# Densities of states near the Fermi level of crystals of four elements

Calculations with r2SCAN, run in the unnamed code, provide the densities of states near the Fermi level of the 15 crystals of four elements in the table below. We use crystal structures that PBE+D3(BJ) relaxed beforehand. The formula alone fixes the mean atomic mass, so this column does not depend on the calculations.

| crystal | structure | mean atomic mass (u) | DOS within 0.2 eV of the Fermi level (states/eV per atom) |
|---|---|---|---|
| Li2SiPbO4 | Pmmm | 39 | 0.071 |
| Ta2PdSe3S3 | Cm | 89 | 0.132 |
| Sn3TeSe4S | P3m1 | 92 | 0.149 |
| InAgCl2F2 | P4mm | 55 | 0.180 |
| Na2SiPbO4 | Pmmm | 43 | 0.185 |
| Cu2SiPbO4 | Pmmm | 53 | 0.197 |
| TiPtTeSe3 | Cm | 101 | 0.220 |
| ZrTiTe2Se2 | Pm | 92 | 0.255 |
| TiNbSnSe6 | Cm | 81 | 0.300 |
| TaWSeS3 | P3m1 | 90 | 0.405 |
| TaMoSe2S2 | P3m1 | 83 | 0.412 |
| NbMoSe2S2 | P3m1 | 68 | 0.452 |
| NbWTe2S2 | P3m1 | 99 | 0.608 |
| NbWTeS3 | P3m1 | 83 | 0.611 |
| VReTeS3 | P3m1 | 77 | 0.703 |

The lowest density of states near the Fermi level belongs to Li2SiPbO4 (0.071 states/eV per atom), the highest density of states near the Fermi level to VReTeS3 (0.703 states/eV per atom). The data give no clear link between the mean atomic mass and the density of states near the Fermi level. On average, the density of states near the Fermi level is 0.541 states/eV per atom for the 3 crystals that contain tungsten and 0.271 states/eV per atom for the rest. Some of these crystals exist only on paper, and calculations like these cannot show whether all of them can be made.